The table lists the volume per atom and density of 11 crystals of space group P4/mmm, calculated with PBEsol in SIESTA. The mean atomic mass is not a result of the calculations. It follows from the formula.

```
crystal	volume per atom (Å³)	mean atomic mass (u)	density (g/cm³)
CsAlF4	14.8	39.31	4.40
CaRuSO2	14.6	41.04	4.68
NaSnBr2F	30.5	64.10	3.49
ZrNbPb2O6	13.7	69.45	8.40
Fe5Co4Pt	11.5	71.00	10.23
BaSrPCl	30.4	72.84	3.98
CaLa	36.9	89.49	4.03
RbCu4Te3	23.2	90.31	6.47
TaMo7	15.7	106.57	11.30
AlPt	14.5	111.03	12.75
Cd4CuPt	20.4	118.04	9.63
```

Volume per atom and density mostly move in opposite directions in this set. TaMo7 and ZrNbPb2O6 do not follow this: TaMo7 has the larger volume per atom (15.7 Å³ against 13.7 Å³), but its density is higher (11.30 g/cm³ against 8.40 g/cm³). For TaMo7, the larger volume per atom is more than offset by the heavier atoms (106.57 u against 69.45 u for ZrNbPb2O6). As a result TaMo7 has the higher density. A further exception: Cd4CuPt has the larger volume per atom (20.4 Å³ against 14.6 Å³ for CaRuSO2), yet its density is higher (9.63 g/cm³ against 4.68 g/cm³). Why is Cd4CuPt denser than CaRuSO2 with more volume per atom? Its atoms are heavier on average, 118.04 u against 41.04 u. A similar volume per atom does not imply a similar density: CaRuSO2 has 14.6 Å³ and 4.68 g/cm³, AlPt has 14.5 Å³ and 12.75 g/cm³.

Some of the crystals exist only on paper. The calculations do not settle which can be made.